## Computed maximum atomic spin moments for crystals of space group R3 that contain oxygen

For 15 crystals of space group R3 that contain oxygen, we calculated the maximum atomic spin moments. The calculations used r2SCAN and were carried out in VASP. Before these calculations, the structures had already been relaxed with PBE+U. The mean atomic mass is not a computed result. It follows directly from each formula.

```
crystal      mean atomic mass (u)  max. spin moment of an atom (μB)
ScNi2SbO6                      38                              1.65
Mn2NiMoO6                      36                              4.45
FeNiBi2O6                      63                              3.95
CrFeBi2O6                      62                              4.08
CrCo2ReO6                      45                              2.98
ScV2SbO6                       36                              2.51
Cr2InBiO6                      52                              2.89
Mg3Co3B4O12                    22                              2.68
V2MnCoO6                       31                              4.33
Ni3SbO6                        39                              1.64
V2MnFeO6                       31                              4.30
SrCr2BiO6                      50                              2.65
VGa3O6                         36                              1.84
Mn2CoMoO6                      36                              4.50
TiMnCo2O6                      32                              2.97
```

- Of all the crystals here, Mn2CoMoO6 has the largest maximum atomic spin moment, at 4.50 μB. Ni3SbO6 has the smallest, at 1.64 μB.
- The mean atomic mass and the maximum atomic spin moment do not follow each other in any obvious way.
- Among the crystals, 3 contain antimony. Their mean maximum atomic spin moment is 1.93 μB, compared with 3.47 μB for the others.